**Data memo: maximum zone-centre phonon frequency without LO shift, lattice parameter a, minimum optical phonon frequency and formation energy of crystals of the CdI2 type**

The table lists the maximum zone-centre phonon frequency without LO shift, lattice parameter a, minimum optical phonon frequency and formation energy of 8 crystals of the CdI2 type, calculated with SevenNet-l3i5 in SevenNet.

| crystal | max. phonon at Γ, no LO shift (cm⁻¹) | a (Å) | min. optical phonon at Γ (cm⁻¹) | formation energy (eV/atom) |
|---|---|---|---|---|
| Mn2Pd | 428.93 | 2.58 | -36.58 | 0.1241 |
| Al2Si | 282.54 | 2.84 | 75.30 | 0.1172 |
| Ni2Pd | 279.42 | 2.65 | 83.70 | 0.0599 |
| MnFe2 | 243.97 | 4.02 | 114.43 | 0.0194 |
| V2Mn | 231.48 | 4.13 | 94.76 | -0.1377 |
| Al2Mo | 334.29 | 4.44 | 38.16 | -0.2156 |
| Al2Re | 377.39 | 4.33 | 97.06 | -0.2923 |
| Al2Co | 352.81 | 4.05 | -66.45 | -0.3070 |

The extremes of lattice parameter a are 4.44 Å for Al2Mo and 2.58 Å for Mn2Pd. The lattice parameter a and the formation energy tend to move in opposite directions. Where the lattice parameter a is larger, the formation energy is mostly lower. One exception is Al2Mo against Al2Co: Al2Mo has the larger lattice parameter a (4.44 Å against 4.05 Å), yet its formation energy is higher (-0.2156 eV/atom against -0.3070 eV/atom). MnFe2 and Al2Co have nearly the same lattice parameter a (4.02 Å and 4.05 Å) but clearly different formation energies (0.0194 eV/atom and -0.3070 eV/atom). Convention for the table: an imaginary phonon frequency is reported as a negative number. Its presence means the structure, in this form, is not stable.